Computed electron affinity, minimum direct gap and ionisation energy for a set of sheets that contain chlorine

Below are 9 sheets that contain chlorine. For each one, GPAW calculations at the HSE06@PBE level give the electron affinity, minimum direct gap and ionisation energy shown. The crystal structures were relaxed with PBE+D3(BJ) before these calculations.

```
crystal                           form  electron affinity (eV)  minimum direct gap (eV)  ionisation energy (eV)
CaCl2    parallel, Cl over a deeper Cl                    1.79                    7.296                     9.0
YCl3                          2 layers                    2.85                    6.421                     9.3
LiGaCl4                       2 layers                    4.19                    4.578                     8.7
AlAgCl4                   single layer                    2.81                    4.937                     7.6
MgCl2                         3 layers                    1.90                    7.214                     9.1
BeCl2                         3 layers                    1.24                    7.667                     8.5
ZnCl2                         4 layers                    3.09                    5.788                     8.9
Re3S4Cl                   single layer                    4.99                    2.261                     7.2
In2NCl                    single layer                    4.26                    1.819                     6.1
```

The minimum direct gap ranges from 1.819 eV for In2NCl up to 7.667 eV for BeCl2. As the electron affinity rises, the minimum direct gap tends to fall. YCl3 and AlAgCl4 go against the tendency. The electron affinity of YCl3 is larger (2.85 eV, compared with 2.81 eV), and still its minimum direct gap is larger: 6.421 eV compared with 4.937 eV.